For this report I calculated the ionisation energy, minimum direct gap, mean nearest-neighbour distance and electron affinity of 7 films that contain titanium, using PBEsol in the unnamed code, and the results are gathered in the table below.

| crystal | crystal structure | film | ionisation energy (eV) | minimum direct gap (eV) | mean nearest-neighbour distance (Å) | electron affinity (eV) |
|---|---|---|---|---|---|---|
| TiO2(001) | – | 9 Å, O at the surface | 6.64 | 2.8 | 1.8370 | 4.0 |
| CdTiO3(10-11) | R-3 | 8.7 Å | 6.22 | 2.8 | 1.9045 | 3.5 |
| KLaTi2O6(100) | I-42m | 8.2 Å | 6.14 | 2.3 | 1.9928 | 3.8 |
| Hf2Ti2SeO7(100) | – | 12 Å, Se at the surface | 6.03 | 1.3 | 1.9543 | 4.7 |
| Ti3Pb2O8(110) | C2/m | 10.6 Å | 5.48 | 2.5 | 1.9378 | 3.2 |
| Sr2ZrTiO6(100) | I4/m | 5.6 Å | 5.44 | 3.6 | 2.0021 | 1.8 |
| KLaTiO4(100) | P4/nmm | 9.5 Å | 4.50 | 2.6 | 2.0959 | 2.0 |

Crystals whose electron affinity is larger mostly turn out to have a higher ionisation energy as well. One exception concerns Hf2Ti2SeO7(100) and CdTiO3(10-11). The electron affinity is larger for Hf2Ti2SeO7(100) (4.7 eV) than for CdTiO3(10-11) (3.5 eV), while the ionisation energy of Hf2Ti2SeO7(100), at 6.03 eV, is lower than that of CdTiO3(10-11), at 6.22 eV. The electron affinity ranges from 1.8 eV for Sr2ZrTiO6(100) up to 4.7 eV for Hf2Ti2SeO7(100).